### Formation energy, density and band gap across crystals that contain boron

This page collects the calculated formation energy, density and band gap of 9 crystals that contain boron, obtained with MS-PBEl in VASP 6.6.1.

```
crystal,structure,formation energy (eV/atom),density (g/cm³),band gap (eV)
BAs,zinc blende,-0.0950,5.1,1.478
BAs,NiAs type,0.9688,5.8,0.000
AgGeBO4,I-4,-1.4940,5.0,1.977
GaB2P3,Imm2,-0.3136,3.6,0.847
AgSiBO4,I-4,-1.9668,4.3,2.840
BaRh2B2,I4/mmm,-0.4695,6.9,0.000
AgSnBO4,I-4,-1.3635,5.2,0.807
Ta2WB6,R-3m,-0.4117,12.5,0.000
AgPbBO4,I-4,-1.0655,6.4,0.000
```

Band gap and density mostly run opposite: a larger band gap usually comes with a lower density. Compare AgGeBO4 and GaB2P3: the band gap of AgGeBO4 is larger (1.977 eV against 0.847 eV), but its density is higher (5.0 g/cm³ against 3.6 g/cm³). Of the crystals, 4 contain oxygen. Their mean band gap is 1.406 eV, against 0.465 eV for the others.